Calculated values of minimum direct gap and electron affinity: films with (110) faces

Calculated minimum direct gap and electron affinity are given below for 7 films with (110) faces. All values were obtained with RPBE using SIESTA. Before these calculations, the structures had been relaxed using PBE.

| crystal | crystal structure | film | minimum direct gap (eV) | electron affinity (eV) |
|---|---|---|---|---|
| GaInN2(110) | I-42d | 5.1 Å | 0.8 | 4.16 |
| LiCuO(110) | I4/mmm | 6.0 Å | 1.8 | 2.07 |
| Si2N2O(110) | Cmc2_1 | 18.9 Å | 3.8 | 2.89 |
| AlCuSe2(110) | I-42d | 8.0 Å | 1.7 | 3.65 |
| GeSn(110) | zinc blende | 4.4 Å, H-capped | 1.9 | 3.21 |
| GaCuSe2(110) | I-42d | 8.0 Å | 1.2 | 3.86 |
| ZrSiO4(110) | I4_1/amd | 7.1 Å | 4.2 | 3.52 |

Where the minimum direct gap is larger, the electron affinity is usually smaller, although the relation is not strict. ZrSiO4(110) does not follow this pattern: its minimum direct gap is larger than that of LiCuO(110) (4.2 eV against 1.8 eV), yet its electron affinity is larger (3.52 eV against 2.07 eV). The electron affinity is largest for GaInN2(110), at 4.16 eV, and smallest for LiCuO(110), at 2.07 eV.